Below are the minimum direct gap, electron affinity and ionisation energy of 9 films that contain tellurium, each obtained from a PBE calculation in GPAW. All structures had been relaxed with PBEsol prior to the calculations.

| crystal | crystal structure | film | minimum direct gap (eV) | electron affinity (eV) | ionisation energy (eV) |
|---|---|---|---|---|---|
| MgZn2Te3(11-20) | P3m1 | 4.4 Å | 2.72 | 2.79 | 5.5 |
| Mg4TeSeS2(11-20) | P3m1 | 8.4 Å | 2.50 | 3.38 | 5.9 |
| BeTe(110) | zinc blende | 9.9 Å | 2.25 | 3.72 | 5.2 |
| Cd2HgTe2Se(11-20) | P3m1 | 4.5 Å | 1.91 | 3.31 | 5.2 |
| CdHgTeS(11-20) | P3m1 | 8.7 Å | 1.12 | 4.35 | 5.5 |
| SiTe2(110) | I-42d | 15.5 Å | 1.01 | 4.15 | 5.1 |
| GaInTeS(100) | Pmn2_1 | 8.2 Å | 0.76 | 4.88 | 5.4 |
| Bi3SbTe4Se2(010) | Cm | 8.6 Å | 0.53 | 4.01 | 4.4 |
| HgTe(110) | – | 12 Å, Te at the surface | 0.46 | 4.27 | 4.7 |

In most cases, the electron affinity is smaller where the minimum direct gap is larger. Compare CdHgTeS(11-20) and Bi3SbTe4Se2(010): minimum direct gap 1.12 eV against 0.53 eV, electron affinity 4.35 eV against 4.01 eV. Despite the larger minimum direct gap, CdHgTeS(11-20) has the larger electron affinity.